## Calculated mean nearest-neighbour distance, formation energy and density for crystals that contain silver

For 9 crystals that contain silver I computed the mean nearest-neighbour distance, formation energy and density with PET-OMat-S in UPET 0.3.1, and the results are collected in the table below. Unlike the other columns, the mean atomic mass is simply worked out from the formula.

| crystal | mean atomic mass (u) | mean nearest-neighbour distance (Å) | formation energy (eV/atom) | density (g/cm³) |
|---|---|---|---|---|
| In3Ag2Au3Pd4 (P-3m1) | 131.40 | 2.7948 | -0.2965 | 12.280 |
| Ag3Ir (Pmm2) | 128.96 | 2.7729 | 0.2972 | 12.805 |
| Ag2Mo (Immm) | 103.90 | 2.7029 | 0.6041 | 10.274 |
| Al2AgAu (P-1) | 89.70 | 2.6424 | -0.2308 | 8.621 |
| In2CuAgSe4 (I-4) | 89.62 | 2.5274 | -0.4280 | 5.490 |
| GaAgSeS (Cc) | 72.16 | 2.4116 | -0.4820 | 5.024 |
| Al3AgAsPTe2 (I2_12_12_1) | 68.74 | 2.5314 | -0.4181 | 4.316 |
| Rb4AgCl5 (Immm) | 62.70 | 3.1269 | -1.7496 | 3.078 |
| AgGaS2 (P3m1) | 60.43 | 2.4689 | -0.3653 | 5.158 |

There is a general tendency for the density to be higher where the mean atomic mass is higher, with some exceptions. This does not hold for Al3AgAsPTe2 and AgGaS2: the mean atomic mass of Al3AgAsPTe2 is higher (68.74 u compared with 60.43 u), but its density is lower, 4.316 g/cm³ against 5.158 g/cm³. The lower density of Al3AgAsPTe2 is explained entirely by how much room its atoms take up. Its volume per atom is 26.4 Å³, against 19.5 Å³ for AgGaS2, and since density is mean atomic mass divided by that volume, this outweighs the heavier atoms of Al3AgAsPTe2. Looking at the density, the extremes are Ag3Ir at 12.805 g/cm³ and Rb4AgCl5 at 3.078 g/cm³.